**On the distance to the site's neighbours and density of states near the Fermi level of point defects in crystals that contain copper**

Calculations with r2SCAN in the unnamed plane-wave code gave the distance to the site's neighbours and density of states near the Fermi level of 16 point defects in crystals that contain copper, which are collected in the table below.

<table>
<tr><th>crystal</th><th>crystal structure</th><th>defect</th><th>mean distance to neighbours (Å)</th><th>DOS within 0.4 eV of the Fermi level (states/eV per atom)</th></tr>
<tr><td>SrCuO2</td><td>P4/mmm</td><td>12.5% Al</td><td>1.84</td><td>0.16</td></tr>
<tr><td>SrCu4As2</td><td>R-3m</td><td>7.14% S</td><td>2.45</td><td>0.20</td></tr>
<tr><td>Sr2Cu3O5</td><td>Cmmm</td><td>In-doped, cell of 40 atoms</td><td>2.07</td><td>0.20</td></tr>
<tr><td>AlCuPt2</td><td>P4/mmm</td><td>Zn-doped, cell of 32 atoms</td><td>2.71</td><td>0.22</td></tr>
<tr><td>LaCuO3</td><td>R-3c</td><td>F-doped, cell of 40 atoms</td><td>2.05</td><td>0.25</td></tr>
<tr><td>LaCu2Ge2</td><td>I4/mmm</td><td>25% Si</td><td>2.40</td><td>0.27</td></tr>
<tr><td>CuSn</td><td>NiAs type</td><td>Ga-doped, cell of 32 atoms</td><td>2.62</td><td>0.28</td></tr>
<tr><td>Cu3Pd</td><td>R-3m</td><td>11.1% Zn, −1% biaxial strain in the (111) plane</td><td>2.56</td><td>0.30</td></tr>
<tr><td>Al2Ni3Cu3</td><td>P-4m2</td><td>Pd-doped, cell of 32 atoms</td><td>2.58</td><td>0.36</td></tr>
<tr><td>CuAgAu3Sn3</td><td>Pm</td><td>16.7% Cd</td><td>2.87</td><td>0.37</td></tr>
<tr><td>CuRh2Si</td><td>Heusler</td><td>Mn-doped, cell of 32 atoms</td><td>2.54</td><td>0.37</td></tr>
<tr><td>LuCu5</td><td>F-43m</td><td>Pt-doped, cell of 24 atoms</td><td>2.53</td><td>0.44</td></tr>
<tr><td>Al3NiCuPt</td><td>R3m</td><td>Sn-doped, cell of 24 atoms</td><td>2.76</td><td>0.47</td></tr>
<tr><td>NiCu2Ag</td><td>P2_1/m</td><td>6.25% Li</td><td>2.58</td><td>0.56</td></tr>
<tr><td>CuPt7</td><td>Fm-3m</td><td>Pd-doped, cell of 32 atoms</td><td>2.76</td><td>1.13</td></tr>
<tr><td>Th8Cd3Cu</td><td>P422</td><td>Au-doped, cell of 24 atoms</td><td>2.85</td><td>1.15</td></tr>
</table>

The largest distance to the site's neighbours in the table was that of CuAgAu3Sn3 with 16.7% Cd (2.87 Å), and the smallest was that of SrCuO2 with 12.5% Al (1.84 Å). The density of states near the Fermi level and the distance to the site's neighbours generally rose together: a higher density of states near the Fermi level mostly went with a larger distance to the site's neighbours. Compared with Zn-doped AlCuPt2, Pt-doped LuCu5 had a higher density of states near the Fermi level, 0.44 states/eV per atom against 0.22 states/eV per atom, and yet a smaller distance to the site's neighbours, 2.53 Å against 2.71 Å, contrary to the tendency. Splitting the table gave a mean distance to the site's neighbours of 1.99 Å for the 3 crystals that contain oxygen and of 2.63 Å for the others.